For 10 films that contain copper, the ionisation energy, band gap and electron affinity were calculated with r2SCAN, using GPAW 26.7.0, and are collected in the following table.

| crystal | crystal structure | film | ionisation energy (eV) | band gap (eV) | electron affinity (eV) |
|---|---|---|---|---|---|
| GaCuSe2(110) | I-42d | 4.0 Å | 5.8 | 2.309 | 3.5 |
| CuBiSeO(100) | P4/nmm | 9.7 Å | 4.3 | 0.182 | 4.1 |
| CuSi2N3(110) | Cmc2_1 | 4.7 Å | 5.5 | 3.077 | 2.4 |
| CuSiAsS(11-20) | R3m | 9.4 Å | 5.3 | 0.449 | 4.8 |
| NaCuSe(100) | P4/nmm | 4.0 Å | 2.7 | 0.346 | 2.4 |
| Cu2SnS3(010) | Cc | 11.6 Å | 5.0 | 0.304 | 4.7 |
| Cu2GeTeS2(100) | Imm2 | 7.8 Å | 5.1 | 0.530 | 4.6 |
| LiCuS(11-20) | P6_3/mmc | 5.8 Å | 5.4 | 2.291 | 3.1 |
| CuInS2(110) | I-42d | 5.8 Å | 5.3 | 1.195 | 4.1 |
| InCuTe2(110) | I-42d | 4.5 Å | 4.9 | 1.204 | 3.7 |

Of all crystals listed, CuSi2N3(110) has the largest band gap, at 3.077 eV, and CuBiSeO(100) the smallest, at 0.182 eV. Where the band gap is larger, the ionisation energy is mostly higher too. This does not hold for InCuTe2(110) and CuSiAsS(11-20). The band gap of InCuTe2(110) is larger (1.204 eV against 0.449 eV), but its ionisation energy is lower, at 4.9 eV against 5.3 eV.